We calculate the mean nearest-neighbour distances of 6 crystals of space group P-6m2 with MACE-MPA-0+D3(BJ) in MACE, and the following table reports the results. The column of mean atomic masses follows from the formulas and owes nothing to the calculations.

| crystal | mean atomic mass (u) | mean nearest-neighbour distance (Å) |
|---|---|---|
| InTe | 121.2 | 2.81 |
| In2TeSe | 109.1 | 2.75 |
| Y2GaInSe6 | 83.6 | 2.65 |
| InS | 73.4 | 2.53 |
| Y2GaInS6 | 55.5 | 2.51 |
| Y2GaInO6 | 45.8 | 2.07 |

Every crystal holds the same place whether we order the table by the mean nearest-neighbour distance or by the mean atomic mass. The mean nearest-neighbour distance spans a range from 2.07 Å for Y2GaInO6 to 2.81 Å for InTe. In the series Y2GaInO6 2.07 Å, Y2GaInS6 2.51 Å, Y2GaInSe6 2.65 Å, one element descends its group and the mean nearest-neighbour distance climbs with every substitution.